### Calculated lattice parameter a and density across crystals of space group P-62m that contain silicon

The table below collects the calculated lattice parameter a and density of 14 crystals of space group P-62m that contain silicon, obtained with PBEsol in the unnamed code. Mean atomic masses are taken from the formula rather than from the calculations.

| crystal | mean atomic mass (u) | a (Å) | density (g/cm³) |
|---|---|---|---|
| Pt2Si | 139 | 6.487 | 16.1 |
| RuWSi | 104 | 6.120 | 12.5 |
| TaPdSi | 105 | 6.372 | 11.8 |
| HfRuSi | 103 | 6.595 | 11.1 |
| ZrReSi | 102 | 6.936 | 10.7 |
| Pd2Si | 80 | 6.467 | 9.6 |
| TiTaSi | 86 | 6.738 | 9.2 |
| RuMoSi | 75 | 6.136 | 9.0 |
| NbPdSi | 76 | 6.391 | 8.5 |
| Ni2Si | 48 | 6.363 | 7.5 |
| YAgSi | 75 | 6.942 | 6.5 |
| TiNiSi | 45 | 6.104 | 5.8 |
| Ti6Si2B | 39 | 6.727 | 4.6 |
| Si | 28 | 7.354 | 3.3 |

With 7.354 Å, Si has the largest lattice parameter a in the table, and TiNiSi has the smallest, at 6.104 Å. Judging from this table, the density says little about the lattice parameter a. For the 3 crystals that contain ruthenium, the lattice parameter a averages 6.284 Å, whereas the other crystals average 6.626 Å.